Calculations with PBEsol in SIESTA 5.4.2 give the effective electron mass and minimum direct gap of the 11 crystals of three elements listed in the table below. All crystal structures were first relaxed with a different method, namely HSE06, and then used in these calculations. The mean atomic mass in the table is not a result of the calculations. It follows directly from the formula.

```
crystal          structure  electron mass (mₑ)  mean atomic mass (u)  minimum direct gap (eV)
GaCuTe2              I-42d               0.040                  97.1                     0.34
HfCu2Se3              C2/m               0.967                  90.4                     0.72
MgZnSe2              I-42d               0.141                  61.9                     2.00
ScInS2            P6_3/mmc               0.394                  56.0                     1.38
InCuO2                R-3m               0.458                  52.6                     0.69
Hf3Si3N8                C2               0.644                  52.3                     1.76
LiTaO3                 R3c               0.953                  47.2                     3.72
YVO4              I4_1/amd               1.059                  34.0                     2.96
ScNbO4              I4_1/a               1.714                  33.6                     3.59
SrSiO3    cubic perovskite               0.442                  32.7                     3.59
Si3Ge3N8                C2               0.455                  29.6                     3.24
```

The minimum direct gap tends to run against the mean atomic mass. Crystals whose mean atomic mass is higher mostly show a smaller minimum direct gap, though not in every case. The tendency does not hold for LiTaO3 and Si3Ge3N8. Here the crystal with the higher mean atomic mass, LiTaO3 (47.2 u against 29.6 u), has the larger minimum direct gap: 3.72 eV against 3.24 eV. Taking the 3 crystals that contain copper on their own, we find a mean minimum direct gap of 0.58 eV. For the remaining crystals the mean is 2.78 eV.